Using the unnamed code at the PBE level, we calculated the minimum direct gap and lattice parameter a of 9 crystals of space group P3m1 that contain tellurium. The table summarizes the results.

```
crystal	minimum direct gap (eV)	a (Å)
MgCdTe2	1.25	4.644
ZnHg2Pb3Te6	0.27	4.612
Mg3ZnHg2Te6	0.45	4.595
Mg2Pb2TeSe3	1.81	4.508
MgZnTe2	1.22	4.472
Zn2CdTe3	0.71	4.466
MgZn2Te3	1.22	4.438
Zn5CdTe6	0.82	4.406
Cd4Pb2TeS5	1.08	4.265
```

Across these crystals, the minimum direct gap does not follow the lattice parameter a in any evident way. The largest lattice parameter a belongs to MgCdTe2 (4.644 Å), the smallest to Cd4Pb2TeS5 (4.265 Å).